# Chlorine-doped crystals that contain sulfur: maximum gap near the Fermi level, distance to the site's neighbours and change in volume per atom

The table below lists the maximum gap near the Fermi level, distance to the site's neighbours and change in volume per atom of 9 chlorine-doped crystals that contain sulfur, all of which I calculated with rev-vdW-DF2 in VASP.

| crystal | crystal structure | defect | max. gap near the Fermi level (eV) | mean distance to neighbours (Å) | change in volume (%) |
|---|---|---|---|---|---|
| W4Te2Se3S3 | P3m1 | Cl-doped, cell of 36 atoms | 0.20 | 2.486 | -1.222 |
| ZrHf3Se5S3 | Cm | Cl-doped, cell of 24 atoms | 0.41 | 2.663 | -0.995 |
| Mo2SeS3 | P-6m2 | Cl-doped, cell of 36 atoms | 0.51 | 2.480 | -0.831 |
| BiSBr | Pnma | Cl-doped, cell of 24 atoms | 1.84 | 2.924 | -0.722 |
| ZrHfS4 | P-3m1 | Cl-doped, cell of 24 atoms | 0.77 | 2.671 | -0.200 |
| PbS | P6_3mc | Cl-doped, cell of 36 atoms | 0.27 | 3.147 | -0.051 |
| WMoS4 | P-6m2 | Cl-doped, −1% biaxial strain in the (0001) plane, cell of 24 atoms | 0.64 | 2.515 | 0.183 |
| WSeS | P-6m2 | Cl-doped, cell of 24 atoms | 0.57 | 2.553 | 0.286 |
| Sn2SeS3 | P3m1 | Cl-doped, cell of 36 atoms | 0.27 | 2.792 | 0.309 |

In this table the change in volume per atom and the maximum gap near the Fermi level show no clear relation. No crystal here exceeds the maximum gap near the Fermi level of Cl-doped BiSBr, which is 1.84 eV, and none falls below that of Cl-doped W4Te2Se3S3, which is 0.20 eV. Among the crystals that contain selenium, 5 in all, the maximum gap near the Fermi level averages 0.39 eV. The remaining crystals average 0.88 eV.